# Formation energy, density and volume per atom of crystals that contain nitrogen

For 8 crystals that contain nitrogen I calculated the formation energy, density and volume per atom with PBEsol, running the calculations in VASP 6.6.1. The table lists the results. Unlike the other columns, the mean atomic mass needs no calculation beyond the formula.

| crystal | mean atomic mass (u) | formation energy (eV/atom) | density (g/cm³) | volume per atom (Å³) |
|---|---|---|---|---|
| SrCaN (P2/c) | 47.2 | −0.74 | 3.01 | 26.0 |
| V2PNO (P2/m) | 32.6 | −1.06 | 3.74 | 14.5 |
| AlGa4In3N8 (Pm) | 47.6 | −0.45 | 6.22 | 12.7 |
| Zr2CN (R-3m) | 52.1 | −1.49 | 7.04 | 12.3 |
| ZnCdC2N4 (P-3m1) | 32.2 | 0.02 | 4.54 | 11.8 |
| HfN (WC type) | 96.2 | −1.57 | 13.73 | 11.6 |
| ZrHfTiN3 (P2/m) | 59.9 | −1.94 | 9.18 | 10.8 |
| ZrNb6N7 (R-3m) | 53.3 | −1.32 | 8.31 | 10.7 |

Most crystals with a higher mean atomic mass also come out with a higher density. Compare SrCaN with ZnCdC2N4. With 47.2 u against 32.2 u, SrCaN has a higher mean atomic mass, yet its density of 3.01 g/cm³ is lower than the 4.54 g/cm³ of ZnCdC2N4. Its atoms taking up more room (26.0 Å³ per atom against 11.8 Å³ for ZnCdC2N4) is what makes SrCaN the less dense crystal, even with its heavier atoms. Density is simply the mean atomic mass divided by the volume per atom. Of all the crystals here, HfN has the highest density (13.73 g/cm³) and SrCaN the lowest density (3.01 g/cm³).